This table gives calculated maximum zone-centre phonon frequency without LO shift, minimum optical phonon frequency and mean nearest-neighbour distance for 11 crystals that contain carbon. All values come from PBE calculations that we run in CP2K 2026.2.

```
crystal	max. phonon at Γ, no LO shift (cm⁻¹)	min. optical phonon at Γ (cm⁻¹)	mean nearest-neighbour distance (Å)
Si2Pb3C3 (Amm2)	1208.7	-109.26	2.0652
CO2 (P3_221)	1144.8	192.85	1.4080
Ge3C (P2/m)	958.6	56.01	2.0420
Ge3C5 (P-43m)	810.7	221.77	1.7892
HfSiC2 (R3m)	762.4	136.60	1.9739
AlGaCO (R3m)	684.9	141.94	1.9433
Ti2C (R-3m)	632.0	261.96	2.1160
HfTaC (P3m1)	594.2	112.18	2.2237
ZrHfC2 (P4/mmm)	548.7	178.50	2.3407
Hf2PC (P-3m1)	533.0	126.43	2.4034
ZrHfAsC (P4/mmm)	372.1	-71.74	2.5541
```

Of all the crystals here, ZrHfAsC shows the largest mean nearest-neighbour distance, at 2.5541 Å, while CO2 shows the smallest mean nearest-neighbour distance, at 1.4080 Å. Most crystals follow one pattern here: the larger the mean nearest-neighbour distance, the lower the maximum zone-centre phonon frequency without LO shift. Compared with Ge3C5, Si2Pb3C3 goes against the trend. It has a larger mean nearest-neighbour distance, 2.0652 Å instead of 1.7892 Å, and still its maximum zone-centre phonon frequency without LO shift of 1208.7 cm⁻¹ is higher than the 810.7 cm⁻¹ of Ge3C5. When the table gives a negative phonon frequency, we read it as an imaginary frequency. It indicates that the crystal is not stable in the structure we use here.